### Results for point defects in crystals that contain tin: outward shift of the neighbours and maximum shift of a host atom

Calculations with PW91 in VASP 6.6.1 provide the outward shift of the neighbours and maximum shift of a host atom of 6 point defects in crystals that contain tin, which are set out in the table below.

```
crystal     crystal structure                                                    defect  mean outward shift of neighbours (Å)  max. shift of a host atom (Å)
Sn2Pb3SeS4                 Cm                Pb vacancy (site 3 of 3), cell of 29 atoms                                 0.159                           0.22
Si2GeSnO8                Cmmm  O vacancy (next to 1 O, 2 Si and 1 Sn), cell of 23 atoms                                -0.222                           0.81
GeSn3O8                  Immm         Ge-on-Sn antisite (site 2 of 2), cell of 24 atoms                                -0.092                           0.10
Ni2AuSn               Heusler                       Ni-on-Sn antisite, cell of 32 atoms                                -0.021                           0.09
Si4Ge3Sn                 Pmm2      Ge vacancy (next to 2 Ge and 2 Sn), cell of 31 atoms                                -0.451                           0.57
SiSn7                    P3m1                              Si vacancy, cell of 31 atoms                                -0.430                           1.63
```

On the whole, crystals with a larger maximum shift of a host atom tend to have a smaller outward shift of the neighbours, although the tendency is not without exceptions. An exception can be seen in the Pb vacancy in Sn2Pb3SeS4 compared with the Ge-on-Sn antisite in GeSn3O8, since the Pb vacancy in Sn2Pb3SeS4 has a larger maximum shift of a host atom (0.22 Å as opposed to 0.10 Å) but a larger outward shift of the neighbours (0.159 Å as opposed to -0.092 Å).

The mean maximum shift of a host atom is 1.00 Å among the 3 crystals that contain silicon and 0.14 Å among those that do not. The largest maximum shift of a host atom in the table is found for the Si vacancy in SiSn7, namely 1.63 Å, and the smallest for the Ni-on-Sn antisite in Ni2AuSn, namely 0.09 Å.